# Calculated lattice parameter a and formation energy of crystals of space group P-42m

I run PET-OMAD-S+D3(BJ) calculations in UPET 0.3.1 for 13 crystals of space group P-42m, and the table shows the resulting lattice parameter a and formation energy. The column with the mean atomic mass needs no calculation beyond the formula.

```
crystal,a (Å),mean atomic mass (u),formation energy (eV/atom)
GaInB2N4,4.044,32.8,-0.406
ScAl2BN4,4.334,20.7,-1.229
ScAl2GaN4,4.484,28.1,-1.320
Al2GaInN4,4.536,36.8,-0.910
ScAl2InN4,4.571,33.7,-1.168
YAl2GaN4,4.577,33.6,-1.190
YScAl2N4,4.710,30.5,-1.472
Sc2GaInN4,4.781,41.3,-1.037
AlGaB2P4,4.857,30.3,-0.229
ZnGa2S4,5.101,47.6,-0.840
AlGa2BP4,5.196,37.6,-0.300
Al4SbAs2P,5.688,51.3,-0.283
AlGaIn2As4,5.806,78.3,-0.204
```

The lattice parameter a is largest for AlGaIn2As4, at 5.806 Å, and smallest for GaInB2N4, at 4.044 Å. I see a tendency for the mean atomic mass to be higher in crystals whose lattice parameter a is larger. Against this tendency, AlGaB2P4 has a larger lattice parameter a than Al2GaInN4 (4.857 Å against 4.536 Å) and yet a lower mean atomic mass (30.3 u against 36.8 u). Of the crystals in the table, 8 contain nitrogen. Their mean lattice parameter a is 4.505 Å, against 5.330 Å for the others.